The table below lists the degree of spin polarisation near the Fermi level and density of states near the Fermi level of 13 crystals that contain aluminium, all calculated with PBE in VASP 6.6.1. Each structure entered these calculations after a prior relaxation with PBEsol.

```json
[
  {"crystal": "AlNi6Pt (P4/mmm)", "degree of spin polarisation (%)": 56, "DOS within 0.2 eV of the Fermi level (states/eV per atom)": 1.4},
  {"crystal": "AlNi6Pd (P4/mmm)", "degree of spin polarisation (%)": 57, "DOS within 0.2 eV of the Fermi level (states/eV per atom)": 1.3},
  {"crystal": "AlFe (CsCl type)", "degree of spin polarisation (%)": 75, "DOS within 0.2 eV of the Fermi level (states/eV per atom)": 1.1},
  {"crystal": "Mn3Al (I4/mmm)", "degree of spin polarisation (%)": 49, "DOS within 0.2 eV of the Fermi level (states/eV per atom)": 1.0},
  {"crystal": "Al3Co3Ni2 (P4mm)", "degree of spin polarisation (%)": 49, "DOS within 0.2 eV of the Fermi level (states/eV per atom)": 0.9},
  {"crystal": "AlFeCoNi (P4mm)", "degree of spin polarisation (%)": 58, "DOS within 0.2 eV of the Fermi level (states/eV per atom)": 0.9},
  {"crystal": "Al2Co3Cu3 (R-3m)", "degree of spin polarisation (%)": 42, "DOS within 0.2 eV of the Fermi level (states/eV per atom)": 0.8},
  {"crystal": "Al2CoRh (C2/m)", "degree of spin polarisation (%)": 10, "DOS within 0.2 eV of the Fermi level (states/eV per atom)": 0.7},
  {"crystal": "Mn6AlAgC2 (P4/mmm)", "degree of spin polarisation (%)": 14, "DOS within 0.2 eV of the Fermi level (states/eV per atom)": 0.7},
  {"crystal": "AlFe3 (Cu3Au type)", "degree of spin polarisation (%)": 19, "DOS within 0.2 eV of the Fermi level (states/eV per atom)": 0.6},
  {"crystal": "AlCoCu (Imma)", "degree of spin polarisation (%)": 22, "DOS within 0.2 eV of the Fermi level (states/eV per atom)": 0.6},
  {"crystal": "Cr2AlCuTe6 (R3)", "degree of spin polarisation (%)": 26, "DOS within 0.2 eV of the Fermi level (states/eV per atom)": 0.5},
  {"crystal": "NbCr2AlTe6 (R3)", "degree of spin polarisation (%)": 30, "DOS within 0.2 eV of the Fermi level (states/eV per atom)": 0.4}
]
```

There is a general tendency for the density of states near the Fermi level to be higher in crystals whose degree of spin polarisation near the Fermi level is higher. NbCr2AlTe6 and Al2CoRh go against this: NbCr2AlTe6 has the higher degree of spin polarisation near the Fermi level of the two (30 % against 10 %), yet its density of states near the Fermi level is lower (0.4 states/eV per atom against 0.7 states/eV per atom). At one end of the range stands AlNi6Pt, whose density of states near the Fermi level of 1.4 states/eV per atom is the highest in the table, and at the other end NbCr2AlTe6, with 0.4 states/eV per atom. Although the degree of spin polarisation near the Fermi level of AlNi6Pd (57 %) is almost equal to that of AlFeCoNi (58 %), their densities of states near the Fermi level differ markedly, at 1.3 states/eV per atom and 0.9 states/eV per atom. The 4 crystals that contain nickel have a mean density of states near the Fermi level of 1.1 states/eV per atom, while the remaining ones average 0.7 states/eV per atom.